**Overview of effective hole mass and volume per atom in crystals of space group Pm**

Below are the effective hole mass and volume per atom of 9 crystals of space group Pm. Every value was computed with PBE using VASP.

```
crystal       hole mass (mₑ)  volume per atom (Å³)
Mg4Zn4TeSe7             0.51                26.044
K4Si7Sn5P12             3.00                25.854
Zn7HgSe7S               0.24                23.987
AlGa5As3P3              0.16                22.220
Zn7HgSeS7               0.40                21.390
Al3GaB2P6               0.31                17.562
AlGaBP3                 0.28                17.540
GaIn2BN4                0.24                12.065
Lu2AlGaIn2N6            0.67                11.884
```

There is no clear trend linking the volume per atom to the effective hole mass in this set. Volumes calculated with PBE tend to be a little larger than measured ones, which makes the densities slightly too low.